We calculated the distance to the site's neighbours and change in volume per atom for 7 point defects in crystals that contain cadmium, using r2SCAN in the unnamed code, and collected the results in the table that follows.

```
crystal     crystal structure                      defect  mean distance to neighbours (Å)  change in volume (%)
Mg2CdHgTe4               P3m1  Bi-doped, cell of 32 atoms                           3.1047                 2.119
Cd2Sn2Sb3P                 C2                      25% Bi                           3.0058                 1.996
ZnCd3SeS3                Ima2  Al-doped, cell of 32 atoms                           2.3281                 1.142
CdTe                 wurtzite  Ga-doped, cell of 36 atoms                           2.7980                 0.019
CdSnP2                  I-42d  Ga-doped, cell of 32 atoms                           2.4011                -0.702
Zn2Cd2SeS3                R3m  Au-doped, cell of 48 atoms                           2.4825                -0.904
CdS                    P6_3mc                     4.17% B                           1.9896                -2.307
```

Looking across the table, a larger change in volume per atom tends to come with a larger distance to the site's neighbours. An exception is Al-doped ZnCd3SeS3: its change in volume per atom is larger than that of Au-doped Zn2Cd2SeS3 (1.142 % against -0.904 %), yet its distance to the site's neighbours is smaller (2.3281 Å against 2.4825 Å). The 3 crystals that contain sulfur have a mean change in volume per atom of -0.690 %, while the others average 0.858 %. If you run down the column, Bi-doped Mg2CdHgTe4 has the largest change in volume per atom at 2.119 %, and CdS with 4.17% B has the smallest at -2.307 %.